Computed formation energy, density of states near the Fermi level and volume per atom of crystals of space group C2/m

PBE calculations in VASP gave the formation energy, density of states near the Fermi level and volume per atom listed here for 20 crystals of space group C2/m. The mean atomic mass was not calculated but followed from the formula.

| crystal | formation energy (eV/atom) | DOS within 0.2 eV of the Fermi level (states/eV per atom) | mean atomic mass (u) | volume per atom (Å³) |
|---|---|---|---|---|
| Sr2LaTaAs4 | -0.9707 | 0.21 | 99.35 | 26.69 |
| TaW2Si6 | -0.3608 | 0.25 | 79.68 | 14.02 |
| NbWSi4 | -0.4088 | 0.26 | 64.85 | 14.21 |
| Mg2Ag5 | -0.1806 | 0.27 | 83.99 | 18.04 |
| Mg2MnB6 | -0.1535 | 0.30 | 18.71 | 8.94 |
| ZrWSi4 | -0.3462 | 0.31 | 64.57 | 15.22 |
| InAg | 0.0205 | 0.33 | 111.34 | 21.81 |
| Zr3HfN4 | -1.7661 | 0.33 | 63.52 | 12.02 |
| AlCo2CuO4 | -1.0264 | 0.34 | 34.05 | 10.28 |
| CsKCr4As4 | -0.1935 | 0.35 | 67.97 | 21.00 |
| Ga2In3Te3Se2 | -0.3070 | 0.43 | 102.46 | 27.21 |
| InAgSn2 | 0.0552 | 0.44 | 115.03 | 25.47 |
| NiCu4 | 0.0061 | 0.47 | 62.58 | 11.71 |
| GeSn3 | 0.1031 | 0.47 | 107.19 | 26.21 |
| Ta3Mo4 | -0.1716 | 0.49 | 132.38 | 16.73 |
| In2Ni3Sn2 | 0.0380 | 0.60 | 91.88 | 18.70 |
| Ni3Ag2Sn2 | 0.0476 | 0.63 | 89.89 | 17.64 |
| Fe4Ni3 | 0.0171 | 1.02 | 57.07 | 11.42 |
| MnCoNi6 | -0.0355 | 1.31 | 58.25 | 11.16 |
| MnCo3 | 0.0909 | 1.61 | 57.93 | 10.94 |

The density of states near the Fermi level ranged from 0.21 states/eV per atom for Sr2LaTaAs4 to 1.61 states/eV per atom for MnCo3. In most pairs of crystals, the one with the higher formation energy also had the higher density of states near the Fermi level.

InAgSn2 and MnCoNi6 did not fit the tendency. InAgSn2 had the higher formation energy, 0.0552 eV/atom against -0.0355 eV/atom, and still the lower density of states near the Fermi level, 0.44 states/eV per atom against 1.31 states/eV per atom. Mg2Ag5 and AlCo2CuO4 were a further exception: Mg2Ag5 had the higher formation energy (-0.1806 eV/atom against -1.0264 eV/atom), yet its density of states near the Fermi level was lower than that of AlCo2CuO4 (0.27 states/eV per atom against 0.34 states/eV per atom). Of the crystals listed, 3 contain cobalt. Their mean density of states near the Fermi level was 1.09 states/eV per atom, that of the others 0.42 states/eV per atom.